The rows hold 8 crystals of three elements. Their mean nearest-neighbour distance and formation energy are calculated values, obtained with PET-OMat-S in UPET. The mean atomic mass was not computed. It is read off the chemical formula.

```
crystal,structure,mean nearest-neighbour distance (Å),formation energy (eV/atom),mean atomic mass (u)
Ag4Pt3Ir,P-6m2,2.7845,0.0750,151.1
Ta5VC6,C2/m,2.2027,-0.5952,85.6
Nb2RuC,P6_3/mmc,2.3411,-0.3156,74.7
AlIn2As3,Cmc2_1,2.5456,-0.3111,80.2
Ni5AuSn2,Amm2,2.5983,-0.1106,91.0
Pb5Se3S2,R-3m,3.0581,-0.5584,133.7
Ti2TaC2,P6_3/mmc,2.1247,-0.6892,60.1
ZrTiSi4,P-1,2.5280,-0.5678,41.9
```

At the top for mean nearest-neighbour distance stands Pb5Se3S2, with 3.0581 Å. At the bottom stands Ti2TaC2, with 2.1247 Å. Sort the rows by mean nearest-neighbour distance, and the mean atomic mass mostly rises along with it. ZrTiSi4 and Ta5VC6 go against this. ZrTiSi4 has the larger mean nearest-neighbour distance (2.5280 Å against 2.2027 Å) but the lower mean atomic mass (41.9 u against 85.6 u).